**Calculated defect formation energy, outward shift of the neighbours and maximum shift of a host atom for point defects in crystals that contain gallium**

The table lists defect formation energy, outward shift of the neighbours and maximum shift of a host atom for 6 point defects in crystals that contain gallium, all calculated with PET-OMat-S in UPET 0.3.1.

```
crystal      crystal structure                                                                              defect  defect formation energy (eV)  mean outward shift of neighbours (Å)  max. shift of a host atom (Å)
Al2GaSb3                  P3m1                                         Sb vacancy (next to 4 Al), cell of 23 atoms                           3.1                                 −0.11                            0.8
AlGaIn2Sb4                Pmm2                                                        In vacancy, cell of 31 atoms                           2.0                                 −0.40                            0.4
GaAl3As4                   R3m  As vacancy (site 2 of 4), −2% biaxial strain in the (0001) plane, cell of 31 atoms                           3.4                                 −0.19                            0.2
Ga6Sb2As3P                  Cm                                   Ga-on-As antisite (site 3 of 3), cell of 24 atoms                           1.4                                 −0.03                            0.1
Al3GaAs2P2                  Pm                                                        Ga vacancy, cell of 31 atoms                           4.4                                 −0.05                            0.1
La3Mg3Ga2Tl                 P3                                                 Ga-on-Mg antisite, cell of 27 atoms                          −0.2                                 −0.02                            0.1
```

- The Ga-on-Mg antisite in La3Mg3Ga2Tl has the largest outward shift of the neighbours, at −0.02 Å. The In vacancy in AlGaIn2Sb4 has the smallest, at −0.40 Å.
- On the whole, crystals with a larger maximum shift of a host atom have a smaller outward shift of the neighbours, though not without exception.
- Against the trend, the Sb vacancy in Al2GaSb3 has an outward shift of the neighbours of −0.11 Å, larger than the −0.40 Å of the In vacancy in AlGaIn2Sb4, even though its maximum shift of a host atom of 0.8 Å is larger than the 0.4 Å of the In vacancy in AlGaIn2Sb4.

Each defect is neutral, and its energy assumes atoms are exchanged with the pure elements.